The calculations used PW91 as implemented in VASP. They were carried out for 7 crystals that contain vanadium. The table gives the resulting Fermi velocity and density of states near the Fermi level. Each crystal structure was first relaxed with PBE. The present values were calculated afterwards. The column of mean atomic mass was not calculated. It is derived from each formula.

```
crystal   structure  mean Fermi velocity (×10⁵ m/s)  mean atomic mass (u)  DOS within 0.2 eV of the Fermi level (states/eV per atom)
TiVC2          R-3m                             4.0                  30.7                                                      0.433
TiVCN           R3m                             4.1                  31.2                                                      0.440
VMnP2         P-3m1                             2.4                  42.0                                                      0.770
NbVC2          R-3m                             4.7                  42.0                                                      0.449
ScNbVMo          Pm                             2.8                  71.2                                                      1.276
VAg3     Cu3Au type                             3.4                  93.6                                                      0.705
VNiPt          Imm2                             3.5                 101.6                                                      0.847
```

NbVC2 has the highest Fermi velocity of the table, 4.7 ×10⁵ m/s. VMnP2 has the lowest, 2.4 ×10⁵ m/s. Where the density of states near the Fermi level is higher, the Fermi velocity is mostly lower. An exception appears with NbVC2 and TiVC2. With 0.449 states/eV per atom, NbVC2 has the higher density of states near the Fermi level, while TiVC2 has 0.433 states/eV per atom. The Fermi velocity of NbVC2, 4.7 ×10⁵ m/s, is higher than the 4.0 ×10⁵ m/s of TiVC2. Split the table into the 3 crystals that contain carbon and the others. The mean Fermi velocity is 4.3 ×10⁵ m/s in the first group. It is 3.0 ×10⁵ m/s in the second.